Density and Drude plasma energy across a set of crystals that contain ruthenium

In the following table, 7 crystals that contain ruthenium are compared by their density and Drude plasma energy. These values come from calculations with PBEsol in the unnamed code.

| crystal | structure | density (g/cm³) | Drude plasma energy (eV) |
|---|---|---|---|
| IrRu | P-3m1 | 17.775 | 8.0 |
| TaRu | Cmmm | 15.123 | 6.0 |
| TiTa2Ru3 | P-3m1 | 13.108 | 5.1 |
| ZrTaNbRu3 | P4mm | 11.574 | 4.8 |
| Al3PtRu2 | P4/mmm | 9.831 | 5.4 |
| Ti2AlRu3 | P4/mmm | 8.529 | 5.0 |
| Al2NiRu | P4/mmm | 7.086 | 5.0 |

When the crystals are compared, those with a higher density usually also show a higher Drude plasma energy, though there may be exceptions. ZrTaNbRu3 departs from this tendency: its density is higher than that of Ti2AlRu3 (11.574 g/cm³ against 8.529 g/cm³), yet its Drude plasma energy is lower (4.8 eV against 5.0 eV). If the table is split, the 3 crystals that contain aluminium give a mean density of 8.482 g/cm³, and the remaining crystals give 14.395 g/cm³. IrRu has the highest density in the table (17.775 g/cm³), while the lowest density belongs to Al2NiRu (7.086 g/cm³).